## Table of minimum direct gaps, crystals of four elements

This table holds calculated minimum direct gaps for 8 crystals of four elements. The calculations used GLLB-SC as implemented in GPAW. All structures had been relaxed with PBEsol prior to the calculations. The mean atomic mass requires no calculation beyond the formula.

| crystal | mean atomic mass (u) | minimum direct gap (eV) |
|---|---|---|
| Al2SiGeO7 (Cm) | 24 | 6.622 |
| Sr2BBrN2 (R-3m) | 49 | 5.554 |
| Be3CdSeS3 (P3m1) | 39 | 3.638 |
| Sc2Cu2SeS3 (C2) | 49 | 2.817 |
| ZnCd5SeS5 (P2) | 72 | 2.289 |
| BaLiGaP2 (I-4m2) | 55 | 1.522 |
| SrCdSbF (P4/nmm) | 85 | 1.141 |
| Ge2Sb2Te4Se (Cm) | 109 | 0.194 |

Range of the minimum direct gap: from 0.194 eV for Ge2Sb2Te4Se to 6.622 eV for Al2SiGeO7. In most cases, the mean atomic mass is lower where the minimum direct gap is larger. Sr2BBrN2 runs against this: its minimum direct gap is larger than that of Be3CdSeS3 (5.554 eV against 3.638 eV), yet its mean atomic mass is higher (49 u against 39 u).